# Results for lithium interstitials in crystals that contain oxygen: maximum shift of a host atom, defect formation energy and maximum atomic spin moment

For 7 lithium interstitials in crystals that contain oxygen, the maximum shift of a host atom, defect formation energy and maximum atomic spin moment were calculated with r2SCAN using the unnamed plane-wave code, and the results are given below.

```
crystal,crystal structure,defect,max. shift of a host atom (Å),defect formation energy (eV),max. spin moment of an atom (μB)
MnMoO4,P2/c,"Li interstitial, cell of 25 atoms",0.14,-1.7,2.472
La2Ti2O7,Fd-3m,"Li interstitial, cell of 45 atoms",0.17,0.3,0.382
Y2Ti2O7,Fd-3m,"Li interstitial, cell of 45 atoms",0.22,0.3,0.182
Y2O3,R-3c,"Li interstitial, cell of 31 atoms",0.34,2.0,0.078
YScSi2O7,C2,"Li interstitial, cell of 34 atoms",0.36,1.5,0.357
Ti2AlCuO6,R3,"Li interstitial, cell of 41 atoms",0.37,0.1,0.425
LiLa2FeO6,R-3,"Li interstitial, cell of 41 atoms",0.52,-0.1,2.417
```

The calculated defect formation energy was highest for the Li interstitial in Y2O3 (2.0 eV) and lowest for the Li interstitial in MnMoO4 (−1.7 eV). Crystals with a higher defect formation energy mostly had a smaller maximum atomic spin moment.

The Li interstitial in YScSi2O7 and the Li interstitial in Y2Ti2O7 did not follow this tendency. The Li interstitial in YScSi2O7 had the higher defect formation energy of the two (1.5 eV against 0.3 eV), but its maximum atomic spin moment of 0.357 μB was larger than the 0.182 μB of the Li interstitial in Y2Ti2O7. Of the entries, 3 contain yttrium. Their mean defect formation energy was 1.3 eV, compared with −0.3 eV for the others.

The defects were neutral, and their energies were for atoms exchanged with the pure elements.